# The in-plane Young's modulus and band gap of single layers compared

In the table that follows, each of 6 single layers is listed with its in-plane Young's modulus and band gap, as calculated in VASP 6.6.1 with PBEsol.

| crystal | in-plane Young's modulus (N/m) | band gap (eV) |
|---|---|---|
| SnC | 99 | 1.129 |
| ZrS3 | 88 | 0.992 |
| ScSnSbSe4 | 86 | 0.819 |
| GaCuTeSe | 30 | 0.000 |
| VCl3 | 24 | 0.000 |
| ZnGeBr6 | 22 | 1.542 |

In this set of crystals, knowing the in-plane Young's modulus tells us little about the band gap.